**Band gaps for a set of crystals that contain germanium**

For this report I calculated the band gaps of 13 crystals that contain germanium, using PBE+rVV10L in VASP 6.6.1, and the results are gathered in the table below. The geometries come from an earlier relaxation with PBEsol. The mean atomic mass in the table is not a calculated result, as it follows directly from the chemical formula.

```
crystal,band gap (eV),mean atomic mass (u)
Hf2GeO6 (C222),4.22,58.40
Ti3GeO8 (P-4m2),2.06,28.69
Cd2SiGeO6 (R-3),1.86,42.15
GeO2 (rutile),1.50,34.88
Cd2GeSnO6 (R3),0.93,51.22
SiGe (R3m),0.42,50.36
Si5Ge6Sn (Cm),0.30,57.91
Ru2SiGe (P2_1),0.16,75.71
TaNb3Ge4Bi2Sb2 (I4mm),0.00,117.64
Nb2Ge2BiSb (P4mm),0.00,110.30
TiPd4Ge (P-6m2),0.00,91.03
Pt4Si3Ge (Pm),0.00,117.15
CoNi3Si2Ge2 (P4mm),0.00,54.56
```

With nearly equal mean atomic mass, 58.40 u for Hf2GeO6 and 57.91 u for Si5Ge6Sn, the two crystals still have a clearly different band gap, 4.22 eV and 0.30 eV. On the whole, crystals with a higher mean atomic mass have a smaller band gap, although the pattern is not perfect.

Hf2GeO6 goes against this. Its mean atomic mass is higher than that of SiGe (58.40 u against 50.36 u), yet its band gap is larger (4.22 eV against 0.42 eV). For the 5 crystals that contain oxygen, the average band gap comes to 2.11 eV, against 0.11 eV for the remaining crystals.